## Data brief: band gap and mean nearest-neighbour distance of films that contain lutetium

This brief covers 7 films that contain lutetium. Their band gap and mean nearest-neighbour distance were calculated with LDA, run in GPAW.

```
crystal,crystal structure,film,band gap (eV),mean nearest-neighbour distance (Å)
LuAuGe(11-20),P6_3mc,8.7 Å,0.0,2.6394
NaLuS2(11-20),R-3m,3.8 Å,2.9,2.5387
LuOF(0001),R-3m,18.6 Å,4.6,2.2257
LuPtBi(110),half-Heusler,6.9 Å,0.0,2.7613
Li2LuCl5(100),I4/m,12.1 Å,3.2,2.3398
Lu2Hf3Ge10(001),–,"9 Å, Lu at the surface",0.0,2.6242
Lu2Y3N5(001),–,"12 Å, Lu at the surface",0.0,2.2961
```

As a tendency, a larger band gap goes with a smaller mean nearest-neighbour distance. For NaLuS2(11-20) and Lu2Y3N5(001) the order is different: NaLuS2(11-20) has the larger band gap (2.9 eV versus 0.0 eV), while its mean nearest-neighbour distance (2.5387 Å) is larger than that of Lu2Y3N5(001) (2.2961 Å).